# Crystals of space group Pm: calculated density, formation energy and volume per atom

For this numerical experiment the density, formation energy and volume per atom of 8 crystals of space group Pm were calculated with SevenNet-0, using SevenNet, and the results are collected in the following table. The mean atomic mass in the table is not a result of the calculations but follows directly from the chemical formula.

```
crystal       mean atomic mass (u)  density (g/cm³)  formation energy (eV/atom)  volume per atom (Å³)
ZrSi3O8                      25.29              2.9                      −2.723                  14.4
Al5B3N8                      17.46              3.3                      −1.098                   8.8
Li4Zn2SiGeO8                 24.20              3.7                      −2.114                  10.9
AlInAsP                      61.92              4.2                      −0.392                  24.7
In2SiGeO7                    40.21              5.3                      −1.903                  12.7
GaInN2                       53.14              6.4                      −0.167                  13.8
Zn2Hg2Te3Se                 124.21              6.5                      −0.350                  31.6
La3In4BiO12                  63.85              7.3                      −2.260                  14.4
```

Within the table, Zn2Hg2Te3Se has the largest volume per atom, at 31.6 Å³, while Al5B3N8 has the smallest, at 8.8 Å³. As a rule, though not without exceptions, the crystals with a larger volume per atom are also those with a higher mean atomic mass. Not all crystals follow the trend, as ZrSi3O8 and GaInN2 show. The volume per atom is larger for ZrSi3O8 (14.4 Å³ versus 13.8 Å³), but the mean atomic mass of ZrSi3O8, 25.29 u, is lower than that of GaInN2, 53.14 u. Averaged over the 4 crystals that contain oxygen, the volume per atom comes to 13.1 Å³, compared with 19.7 Å³ for the others.